Maximum shift of a host atom, defect formation energy and outward shift of the neighbours of point defects in crystals that contain selenium

Here 9 point defects in crystals that contain selenium appear with their maximum shift of a host atom, defect formation energy and outward shift of the neighbours, each computed with r2SCAN using VASP.

```
crystal       crystal structure                                                      defect  max. shift of a host atom (Å)  defect formation energy (eV)  mean outward shift of neighbours (Å)
MgZnSe2                    P3m1                  Zn vacancy (site 2 of 3), cell of 35 atoms                           0.06                          4.00                                   0.0
OsSe2                      Pa-3                         Os-on-Se antisite, cell of 24 atoms                           0.09                          3.25                                  -0.1
Zn5CdSe3S3                 P3m1  S-on-Se antisite (next to 3 Cd and 1 Zn), cell of 36 atoms                           0.10                         -0.34                                  -0.1
ZnHgSe2                     R3m                         Hg-on-Zn antisite, cell of 28 atoms                           0.18                          1.10                                   0.2
K2Se3                    Cmc2_1                  Se vacancy (7-fold site), cell of 29 atoms                           0.38                         -0.74                                  -0.3
Be3Cd3SeS5                 P3m1                  Be vacancy (site 3 of 3), cell of 35 atoms                           0.39                          4.16                                   0.3
Zn4Te2SeS                 P-42m                                Se vacancy, cell of 31 atoms                           0.74                          3.61                                   0.0
Mg4ZnHgSe2S4                 Cm                  Mg vacancy (site 3 of 4), cell of 23 atoms                           0.84                          4.76                                   0.3
Mg5ZnCdSe7                 Imm2                  Se vacancy (site 2 of 7), cell of 27 atoms                           1.13                          3.09                                  -0.3
```

- The defect formation energy peaks at 4.76 eV for the Mg vacancy in Mg4ZnHgSe2S4 and bottoms out at -0.74 eV for the Se vacancy in K2Se3.
- Crystals with a higher defect formation energy mostly have a larger outward shift of the neighbours as well.
- The Os-on-Se antisite in OsSe2 breaks the pattern relative to the Hg-on-Zn antisite in ZnHgSe2. Its defect formation energy is higher (3.25 eV against 1.10 eV), and still its outward shift of the neighbours is smaller (-0.1 Å against 0.2 Å).
- Of the crystals, 3 contain magnesium. Their mean defect formation energy is 3.95 eV, compared with 1.84 eV for the rest.